Crystals of space group R3 that contain tin: computed lattice parameter a and formation energy

Here are 8 crystals of space group R3 that contain tin. For each one we give the lattice parameter a and formation energy, calculated with PBE in ABINIT.

| crystal | a (Å) | formation energy (eV/atom) |
|---|---|---|
| Ca3Ga3Ge2SnH3 | 7.34 | -0.4060 |
| CsKSnH6O6 | 7.21 | -1.3021 |
| Ru4Si3Sn | 6.79 | -0.3922 |
| ZnCdSn2O6 | 5.48 | -1.4032 |
| Zn2GeSnO6 | 5.21 | -1.4751 |
| Li2SnTeO6 | 5.20 | -1.4770 |
| Li2MoSnO6 | 5.19 | -1.8678 |
| Mg2GeSnO6 | 5.18 | -2.0389 |

Crystals with a higher formation energy tend to have a larger lattice parameter a as well. The tendency does not always hold. For Ru4Si3Sn the formation energy is -0.3922 eV/atom, for Ca3Ga3Ge2SnH3 it is -0.4060 eV/atom. The lattice parameter a of Ru4Si3Sn is 6.79 Å, which is smaller than the 7.34 Å of Ca3Ga3Ge2SnH3.